The density and volume per atom of crystals of space group P4mm that contain sulfur, as calculated

Here are 18 crystals of space group P4mm that contain sulfur with their density and volume per atom, calculated with PBE using VASP. Keep in mind that the mean atomic mass comes from the formula, not from the calculations.

```
crystal   density (g/cm³)  volume per atom (Å³)  mean atomic mass (u)
MgBe2SO2              2.5                 11.80                    18
BeAlS3                1.8                 23.78                    26
CrSiS                 4.5                 13.68                    37
BeTeS4                2.9                 25.65                    44
NbVS3                 3.1                 25.75                    48
Ga2SiS                4.4                 18.68                    50
Ga2SeS3               3.9                 22.08                    52
NdAl2S                4.5                 21.25                    58
BeCd3S4               4.2                 23.40                    59
ZrInS3                4.0                 25.14                    60
Ga2PdS2               4.9                 21.21                    62
SiTeS                 4.0                 26.13                    63
Sb3S5                 3.4                 31.64                    66
CaPtS3                4.9                 22.52                    66
Mn2Te3S               5.3                 27.45                    87
ScBiTe3S              3.9                 47.41                   111
Hg3SI                 6.4                 39.54                   152
Bi3Te2S               5.8                 43.66                   152
```

Broadly speaking, a crystal with a higher mean atomic mass also has a larger volume per atom, but the pattern is not strict. Ga2PdS2 doesn't follow this. Its mean atomic mass is higher than that of BeTeS4 (62 u against 44 u), yet its volume per atom, 21.21 Å³, is smaller than the 25.65 Å³ of BeTeS4. Taking the 5 crystals that contain tellurium, the mean volume per atom is 34.06 Å³, against 23.11 Å³ for the rest.